# Results for films that contain strontium: surface energy, work function and mean nearest-neighbour distance

Using the unnamed code at the PBEsol level, the surface energy, work function and mean nearest-neighbour distance were computed for 10 films that contain strontium, and the table below reports them.

| crystal | crystal structure | film | surface energy (J/m²) | work function (eV) | mean nearest-neighbour distance (Å) |
|---|---|---|---|---|---|
| SrZnAu5(100) | I-4m2 | 7.1 Å | 0.983 | 4.55 | 2.74 |
| SrZnGaPt(11-20) | R3m | 6.5 Å | 0.949 | 2.92 | 2.63 |
| Sr2LiGe3(010) | Pnnm | 5.9 Å | 0.437 | 2.46 | 2.78 |
| SrPt2Si(11-20) | P6_222 | 10.3 Å | 1.450 | 3.83 | 2.49 |
| Sr2FeClO3(100) | P4/nmm | 9.7 Å | 0.825 | 3.30 | 2.23 |
| SrPdP(11-20) | P6_3/mmc | 10.2 Å | 1.179 | 3.66 | 2.59 |
| Sr3MnN3(0001) | P6_3/m | 5.2 Å | 0.634 | 2.52 | 2.06 |
| Sr2As(100) | I4/mmm | 7.1 Å | 0.532 | 2.62 | 3.18 |
| SrZn2Ag(110) | P4/mmm | 7.3 Å | 0.483 | 3.13 | 2.79 |
| Sr2N(11-20) | R-3m | 9.5 Å | 0.647 | 2.27 | 2.41 |

Of the crystals in the table, SrZnAu5(100) has the largest work function, at 4.55 eV, and Sr2N(11-20) the smallest work function, at 2.27 eV. Comparing the columns shows that a higher surface energy mostly accompanies a larger work function, even if the pattern has exceptions. A counterexample appears with SrZn2Ag(110) and Sr2N(11-20): with 3.13 eV against 2.27 eV, SrZn2Ag(110) has the larger work function, and still its surface energy is lower, at 0.483 J/m² compared with 0.647 J/m².